Calculations with SevenNet-l3i5 in SevenNet 0.13.0 give the defect formation energy and maximum shift of a host atom of 13 aluminium vacancies, collected in the table.

| crystal | crystal structure | defect | defect formation energy (eV) | max. shift of a host atom (Å) |
|---|---|---|---|---|
| Al7Cu | P2/m | Al vacancy (site 1 of 5), cell of 31 atoms | 0.356 | 0.4 |
| LuYAl2O6 | Imm2 | Al vacancy, cell of 39 atoms | 11.537 | 0.3 |
| Al4InSb5 | R3m | Al vacancy (site 3 of 4), cell of 29 atoms | 1.314 | 0.3 |
| AlInO3 | R32 | Al vacancy, cell of 39 atoms | 10.951 | 0.3 |
| Al5GaAs6 | Pmm2 | Al vacancy (site 2 of 3), cell of 23 atoms | 2.555 | 0.3 |
| Al5As3P2 | Cm | Al vacancy (site 2 of 5), cell of 29 atoms | 2.732 | 0.3 |
| Al5GaSb6 | Pm | Al vacancy (site 4 of 5), cell of 23 atoms | 1.239 | 0.3 |
| Ta2Al5Ag | P4/mmm | Al vacancy (next to 8 Al and 4 Ta), cell of 31 atoms | 2.029 | 0.2 |
| Ga3AlN4 | P-43m | Al vacancy, cell of 31 atoms | 9.064 | 0.2 |
| ScAl2 | cubic Laves | Al vacancy, cell of 23 atoms | 0.739 | 0.1 |
| AlRu | CsCl type | Al vacancy, cell of 31 atoms | 3.221 | 0.1 |
| TiAlGa | I4_1md | Al vacancy (next to 2 Al, 4 Ga and 6 Ti), cell of 23 atoms | 1.791 | 0.1 |
| TiAlWC | P-6m2 | Al vacancy (next to 6 Al and 6 W), cell of 31 atoms | 1.978 | 0.0 |

Across these crystals, the maximum shift of a host atom does not follow the defect formation energy in any evident way. The defect formation energy spans from 0.356 eV for the Al vacancy in Al7Cu to 11.537 eV for the Al vacancy in LuYAl2O6.

The defects considered carry no charge. Their energies are given for atoms exchanged with the pure elements.